Here you will find 15 crystals that contain zinc, each with its mean nearest-neighbour distance and maximum zone-centre phonon frequency without LO shift. None of these values are measured. They come from MACE-MPA-0 calculations run in MACE 0.3.16.

| crystal | structure | mean nearest-neighbour distance (Å) | max. phonon at Γ, no LO shift (cm⁻¹) |
|---|---|---|---|
| Mg2Zn2CdTe5 | Imm2 | 2.761 | 261.1 |
| CaZnTeSe | P3m1 | 2.648 | 218.3 |
| Zn2RhRu | Heusler | 2.623 | 193.9 |
| ZnCdHgSe3 | P3m1 | 2.594 | 199.3 |
| MgZnSe2 | R3m | 2.520 | 277.0 |
| Zn4TeSe2S | P3m1 | 2.467 | 286.4 |
| ZnBeSn2As4 | I-42m | 2.405 | 484.9 |
| Zn4CdSeS4 | R3m | 2.391 | 313.8 |
| CaZnO2 | P-6m2 | 2.180 | 484.1 |
| Zn6Cu2CO | P4/mmm | 2.176 | 559.8 |
| Mg2ZnCdO4 | R-3m | 2.173 | 557.7 |
| ZnMoN2 | P6_3/mmc | 2.158 | 582.6 |
| Zn2CdSnO4 | P4mm | 2.093 | 528.4 |
| ZnSiN2 | P3m1 | 1.795 | 962.9 |
| Zn4SiGeO8 | I-4 | 1.794 | 836.0 |

Across the table, a larger mean nearest-neighbour distance tends to go with a lower maximum zone-centre phonon frequency without LO shift. Compare Mg2Zn2CdTe5 with Zn2RhRu. Although Mg2Zn2CdTe5 has the larger mean nearest-neighbour distance (2.761 Å, against 2.623 Å), its maximum zone-centre phonon frequency without LO shift of 261.1 cm⁻¹ is higher than the 193.9 cm⁻¹ of Zn2RhRu. The maximum zone-centre phonon frequency without LO shift ranges from 193.9 cm⁻¹ for Zn2RhRu to 962.9 cm⁻¹ for ZnSiN2.